Mean nearest-neighbour distance and density of states near the Fermi level of films with (100) faces

The mean nearest-neighbour distance and density of states near the Fermi level of 16 films with (100) faces, calculated at the PBEsol level with VASP, are listed in the table.

| crystal | crystal structure | film | mean nearest-neighbour distance (Å) | DOS within 0.2 eV of the Fermi level (states/eV per atom) |
|---|---|---|---|---|
| Al4Ag3(100) | C2/m | 11.4 Å | 2.70 | 0.391 |
| Si2Ge2SnC(100) | Imm2 | 5.4 Å | 2.17 | 0.312 |
| TiW3(100) | C2/m | 4.5 Å | 2.58 | 1.420 |
| TiW2(100) | Fmmm | 6.3 Å | 2.60 | 1.268 |
| TiMnSi2(100) | Pmn2_1 | 5.6 Å | 2.38 | 0.769 |
| Al6In(100) | C2/m | 4.7 Å | 2.77 | 0.437 |
| HfNi4W(100) | C2/m | 11.7 Å | 2.51 | 0.694 |
| CaGa(100) | Cmcm | 7.9 Å | 2.83 | 0.580 |
| Fe2As(100) | P4/nmm | 8.9 Å | 2.38 | 0.964 |
| FeCo(100) | Cmmm | 6.9 Å | 2.36 | 1.055 |
| NiSi(100) | Pnma | 10.3 Å | 2.26 | 0.387 |
| VNi3(100) | I4/mmm | 5.2 Å | 2.41 | 1.438 |
| W3BiP2(100) | – | 8 Å, Bi at the surface | 2.53 | 0.531 |
| GaNiIrBi(100) | Pmn2_1 | 5.9 Å | 2.50 | 0.675 |
| Al2CoNi(100) | Pmma | 8.1 Å | 2.41 | 0.468 |
| Zr5C2N3(100) | C2/m | 7.3 Å | 2.17 | 0.275 |

Within this table, the density of states near the Fermi level shows no systematic dependence on the mean nearest-neighbour distance.